# Debye temperature, lattice parameter b and lattice parameter c of crystals of space group P2 that contain oxygen

The table below lists the Debye temperature, lattice parameter b and lattice parameter c of 9 crystals of space group P2 that contain oxygen. All values were calculated with PET-OMat-S in UPET.

| crystal | elastic Debye temperature (K) | b (Å) | c (Å) |
|---|---|---|---|
| Li2MnFeO4 | 601.23 | 5.9625 | 4.358 |
| Co2WMoO8 | 446.83 | 5.7399 | 5.019 |
| MgZnW2O8 | 437.93 | 5.7712 | 5.045 |
| MgZnMo2O8 | 405.06 | 5.7705 | 4.966 |
| Fe2WMoO8 | 403.05 | 5.7839 | 5.063 |
| MgCdW2O8 | 393.34 | 5.8855 | 5.143 |
| HfTiNbMoO8 | 380.30 | 5.6329 | 5.790 |
| ZnCdW2O8 | 336.33 | 5.9376 | 5.123 |
| MgHgW2O8 | 325.07 | 5.9422 | 5.168 |

The crystal with the highest Debye temperature is Li2MnFeO4 (601.23 K), and the one with the lowest Debye temperature is MgHgW2O8 (325.07 K). As a rule, crystals with a larger lattice parameter c have a lower Debye temperature, though the rule does not hold in every case. Co2WMoO8 does not follow this pattern. Its lattice parameter c of 5.019 Å is larger than the 4.966 Å of MgZnMo2O8, yet its Debye temperature, 446.83 K, is higher than that of MgZnMo2O8 (405.06 K). Taking the mean Debye temperature over the 6 crystals that contain tungsten gives 390.43 K. For the remaining crystals, the mean is 462.20 K. Consider the series MgZnW2O8 437.93 K, MgCdW2O8 393.34 K, MgHgW2O8 325.07 K. Only one element changes here, each time to the next one down the same group, and the Debye temperature goes down at each step.